This memo covers 10 crystals of space group P-4m2 that contain nitrogen. For each, mean nearest-neighbour distance, net spin moment per atom and density were calculated with PBEsol, using the unnamed code.

| crystal | mean nearest-neighbour distance (Å) | net moment per atom (μB) | density (g/cm³) |
|---|---|---|---|
| Mn3AgN | 2.07 | 0.000 | 8.246 |
| Cr3AgN | 2.09 | 0.000 | 7.835 |
| NaCr3N | 2.14 | 0.000 | 5.100 |
| RbAlCuN2 | 2.17 | 0.122 | 4.100 |
| AlRuN2 | 1.89 | 0.135 | 6.006 |
| Cd2Co3Cu3N2 | 2.07 | 0.194 | 9.099 |
| Cd2Co3Ni3N2 | 2.05 | 0.372 | 9.214 |
| VAlN2 | 1.91 | 0.404 | 4.069 |
| MnTlCuN2 | 2.13 | 0.493 | 7.512 |
| Gd2I2NCl | 2.86 | 2.329 | 6.623 |

The density ranges from 4.069 g/cm³ for VAlN2 to 9.214 g/cm³ for Cd2Co3Ni3N2. No clear link between the density and the mean nearest-neighbour distance appears in these results.

Not every crystal here is known to be possible to make. Some exist only on paper. Calculations of this kind do not settle that.